# Calculated mean nearest-neighbour distance and work function of films that contain cobalt

A table of 13 films that contain cobalt is given below, with the mean nearest-neighbour distance and work function of each. These quantities were computed with PBEsol, and the unnamed code was used for the calculations.

| crystal | crystal structure | film | mean nearest-neighbour distance (Å) | work function (eV) |
|---|---|---|---|---|
| CoGe(100) | C2/m | 5.7 Å | 2.33 | 4.52 |
| Al3CoRu2(100) | Cmmm | 4.1 Å | 2.42 | 4.71 |
| Al2CoRu(110) | P4/mmm | 10.3 Å | 2.47 | 4.89 |
| CoCu2Ag(11-20) | P3m1 | 7.8 Å | 2.43 | 4.45 |
| CoNiPd(11-20) | P3m1 | 5.2 Å | 2.39 | 4.63 |
| CaCo2Si2(100) | I4/mmm | 5.8 Å | 2.37 | 4.16 |
| Co3Se4(001) | – | 11 Å, Se at the surface | 2.27 | 5.05 |
| Li2Mg4CoAu(11-20) | R-3m | 6.8 Å | 2.66 | 3.81 |
| ThCo(001) | – | 8 Å, Co at the surface | 2.56 | 3.40 |
| TiCoGe(10-10) | P-62m | 5.3 Å | 2.44 | 3.94 |
| CoNiB2(100) | Pmn2_1 | 8.9 Å | 1.92 | 5.36 |
| CoNi3Si4(001) | – | 11 Å, Co at the surface | 2.24 | 4.56 |
| Co2NiSi6(100) | I4/mmm | 7.5 Å | 2.29 | 5.08 |

The mean nearest-neighbour distance ranges from 1.92 Å for CoNiB2(100) to 2.66 Å for Li2Mg4CoAu(11-20). A larger mean nearest-neighbour distance mostly goes with a smaller work function in this table, but not in every case. An exception to this tendency is formed by Al2CoRu(110) and CaCo2Si2(100). The mean nearest-neighbour distance of Al2CoRu(110) is larger (2.47 Å against 2.37 Å), yet its work function (4.89 eV) is larger than that of CaCo2Si2(100) (4.16 eV). A further exception is found for Al3CoRu2(100) and CoGe(100). The larger mean nearest-neighbour distance is held by Al3CoRu2(100) (2.42 Å against 2.33 Å), yet its work function is larger: 4.71 eV compared with 4.52 eV for CoGe(100).